Calculated electron affinity and ionisation energy of films with (010) faces

For 10 films with (010) faces, the electron affinity and ionisation energy were calculated with LAK using VASP 6.6.1, and the results are given in the following table. Prior to these calculations, r2SCAN had been used to relax the crystal structures.

```
crystal,crystal structure,film,electron affinity (eV),ionisation energy (eV)
PbF2(010),Pnma,9.6 Å,1.59,6.335
CaCl2(010),Pnnm,19.2 Å,2.34,8.231
BeCd4Te3Se2(010),Cm,8.6 Å,3.64,5.766
Al3AsPN(010),Imm2,7.4 Å,3.72,4.955
AlGa2Sb2As(010),Imm2,8.6 Å,3.80,4.840
BiSI(010),Pnma,8.3 Å,3.81,6.309
Cd3Te2Se(010),Imm2,20.2 Å,4.10,5.584
Ge6TeSe5(010),Cm,5.9 Å,4.11,5.232
CuAgS(010),Cmcm,13.4 Å,4.25,4.920
RuSb2(010),Pnnm,13.3 Å,4.67,4.703
```

The electron affinity and the ionisation energy generally moved in opposite directions: a larger electron affinity mostly went with a lower ionisation energy. One exception was Ge6TeSe5(010), whose electron affinity of 4.11 eV was larger than the 3.80 eV of AlGa2Sb2As(010), while its ionisation energy, 5.232 eV, was higher than that of AlGa2Sb2As(010), 4.840 eV. The crystals AlGa2Sb2As(010) and BiSI(010) had nearly the same electron affinity (3.80 eV and 3.81 eV) but clearly different values of ionisation energy (4.840 eV and 6.309 eV).